Calculations with LAK in VASP gave the densities of states near the Fermi level of 12 crystals of space group R-3m, which are listed in the table. The calculations used structures relaxed beforehand with PBEsol. Unlike the other columns, the mean atomic mass came from the formula rather than from the calculations.

| crystal | mean atomic mass (u) | DOS within 0.2 eV of the Fermi level (states/eV per atom) |
|---|---|---|
| ZrCdH6 | 26 | 0.05 |
| Mg4GaSb | 48 | 0.13 |
| CoNiSi4 | 38 | 0.17 |
| Co3Sn2S2 | 68 | 0.26 |
| Zr5As3C2 | 70 | 0.28 |
| Hf3TiN4 | 80 | 0.30 |
| W4Mo | 166 | 0.39 |
| TiTaNb2N4 | 59 | 0.40 |
| Ir6GeAs | 163 | 0.68 |
| WMo4 | 114 | 0.70 |
| TaRu | 141 | 1.06 |
| NiMo | 77 | 1.13 |

NiMo had the highest density of states near the Fermi level, at 1.13 states/eV per atom, and ZrCdH6 the lowest, at 0.05 states/eV per atom. Crystals with a higher mean atomic mass mostly had a higher density of states near the Fermi level as well. W4Mo and NiMo went against this tendency. W4Mo had the higher mean atomic mass (166 u against 77 u), yet its density of states near the Fermi level (0.39 states/eV per atom) was lower than that of NiMo (1.13 states/eV per atom). Averaged over the 3 crystals that contain molybdenum, the density of states near the Fermi level was 0.74 states/eV per atom, against 0.37 states/eV per atom for the rest.